**Calculated mean nearest-neighbour distance and minimum direct gap of films with (11-20) faces**

The table covers 9 films with (11-20) faces. Each row gives mean nearest-neighbour distance and minimum direct gap as calculated with r2SCAN+rVV10, using the unnamed code.

| crystal | crystal structure | film | mean nearest-neighbour distance (Å) | minimum direct gap (eV) |
|---|---|---|---|---|
| SiC2(11-20) | P3m1 | 8.8 Å | 1.66 | 0.30 |
| ZrZnN2(11-20) | P3m1 | 9.8 Å | 1.97 | 2.66 |
| SrCaCu2P2(11-20) | P-3m1 | 6.0 Å | 2.48 | 0.68 |
| LiNbO3(11-20) | R3c | 10.3 Å | 1.87 | 3.61 |
| LaY3O6(11-20) | P3m1 | 3.7 Å | 2.14 | 3.35 |
| Al3GaP2N2(11-20) | P3m1 | 7.0 Å | 2.01 | 1.80 |
| CaSnO3(11-20) | R-3 | 8.3 Å | 2.07 | 2.67 |
| Pb5Te3Se2(11-20) | R-3m | 4.5 Å | 2.93 | 1.54 |
| ZnMoN2(11-20) | P6_3/mmc | 5.8 Å | 1.92 | 0.31 |

Sorting by mean nearest-neighbour distance does not bring the minimum direct gap into any clear order in this set. Of all the crystals here, LiNbO3(11-20) comes out with the largest minimum direct gap (3.61 eV), while SiC2(11-20) has the smallest (0.30 eV).